### Films with (111) faces, mean nearest-neighbour distance and surface energy

The mean nearest-neighbour distance and surface energy in this table come from SevenNet-l3i5 calculations in SevenNet 0.13.0 and cover 15 films with (111) faces.

```json
[
  {"crystal": "FePd3(111)", "crystal structure": "Cu3Au type", "film": "4.4 Å", "mean nearest-neighbour distance (Å)": 2.59, "surface energy (J/m²)": 1.312},
  {"crystal": "Fe3Pd(111)", "crystal structure": "Cu3Au type", "film": "8.5 Å", "mean nearest-neighbour distance (Å)": 2.48, "surface energy (J/m²)": 1.455},
  {"crystal": "SnF2(111)", "crystal structure": "fluorite", "film": "13.4 Å", "mean nearest-neighbour distance (Å)": 2.27, "surface energy (J/m²)": -0.034},
  {"crystal": "NiSi2(111)", "crystal structure": "fluorite", "film": "15.5 Å", "mean nearest-neighbour distance (Å)": 2.33, "surface energy (J/m²)": 0.952},
  {"crystal": "Rh(111)", "crystal structure": "fcc", "film": "8.9 Å", "mean nearest-neighbour distance (Å)": 2.71, "surface energy (J/m²)": 1.551},
  {"crystal": "Cu3Au(111)", "crystal structure": "Cu3Au type", "film": "4.3 Å", "mean nearest-neighbour distance (Å)": 2.62, "surface energy (J/m²)": 1.085},
  {"crystal": "Cu3Pd(111)", "crystal structure": "Cu3Au type", "film": "8.6 Å", "mean nearest-neighbour distance (Å)": 2.60, "surface energy (J/m²)": 1.202},
  {"crystal": "W(111)", "crystal structure": "bcc", "film": "7.4 Å", "mean nearest-neighbour distance (Å)": 2.50, "surface energy (J/m²)": 4.784},
  {"crystal": "CoSi2(111)", "crystal structure": "fluorite", "film": "15.3 Å", "mean nearest-neighbour distance (Å)": 2.31, "surface energy (J/m²)": 1.336},
  {"crystal": "Au3Pt(111)", "crystal structure": "Cu3Au type", "film": "7.0 Å", "mean nearest-neighbour distance (Å)": 2.83, "surface energy (J/m²)": 1.040},
  {"crystal": "TaAg3(111)", "crystal structure": "Cu3Au type", "film": "9.6 Å", "mean nearest-neighbour distance (Å)": 2.78, "surface energy (J/m²)": 0.882},
  {"crystal": "ThTl3(111)", "crystal structure": "Cu3Au type", "film": "5.5 Å", "mean nearest-neighbour distance (Å)": 3.19, "surface energy (J/m²)": 0.411},
  {"crystal": "Ni3Ge(111)", "crystal structure": "Cu3Au type", "film": "8.1 Å", "mean nearest-neighbour distance (Å)": 2.47, "surface energy (J/m²)": 1.487},
  {"crystal": "NiCu2(111)", "crystal structure": "fluorite", "film": "19.0 Å", "mean nearest-neighbour distance (Å)": 2.35, "surface energy (J/m²)": 1.069},
  {"crystal": "AlNi3(111)", "crystal structure": "Cu3Au type", "film": "4.1 Å", "mean nearest-neighbour distance (Å)": 2.45, "surface energy (J/m²)": 1.837}
]
```

Of all entries, W(111) has the highest surface energy, at 4.784 J/m², and SnF2(111) has the lowest, at -0.034 J/m². I looked for a link between surface energy and mean nearest-neighbour distance here and did not find a clear one.